The table below lists the band gap, electron affinity and ionisation energy of 11 single layers, all calculated with PBE in CP2K 2026.2. For the structures themselves we relied on a previous relaxation with r2SCAN+D3(BJ).

<table>
<tr><th>crystal</th><th>band gap (eV)</th><th>electron affinity (eV)</th><th>ionisation energy (eV)</th></tr>
<tr><td>HfSeS</td><td>0.9</td><td>5.144</td><td>6.080</td></tr>
<tr><td>HfTiS4</td><td>0.6</td><td>5.664</td><td>6.262</td></tr>
<tr><td>Hf2TiS6</td><td>0.7</td><td>5.679</td><td>6.353</td></tr>
<tr><td>HfSn3S8</td><td>0.8</td><td>6.063</td><td>6.897</td></tr>
<tr><td>LiHO</td><td>4.3</td><td>0.799</td><td>5.080</td></tr>
<tr><td>WMoSe2S2</td><td>1.6</td><td>3.873</td><td>5.496</td></tr>
<tr><td>Hf3Se5S</td><td>0.8</td><td>5.019</td><td>5.852</td></tr>
<tr><td>CdMoTeO6</td><td>3.3</td><td>4.649</td><td>7.969</td></tr>
<tr><td>WMoS4</td><td>1.7</td><td>4.121</td><td>5.835</td></tr>
<tr><td>Zr2HfSe6</td><td>0.6</td><td>5.130</td><td>5.726</td></tr>
<tr><td>W2MoS6</td><td>1.7</td><td>3.992</td><td>5.650</td></tr>
</table>

Of all the crystals listed, CdMoTeO6 has the highest ionisation energy (7.969 eV) and LiHO the lowest (5.080 eV). The electron affinity and the ionisation energy tend to move together. A larger electron affinity usually comes with a higher ionisation energy, but not in every case. One exception is HfSeS compared with CdMoTeO6. Although the electron affinity of HfSeS is larger, at 5.144 eV against 4.649 eV, its ionisation energy of 6.080 eV is lower than the 7.969 eV of CdMoTeO6.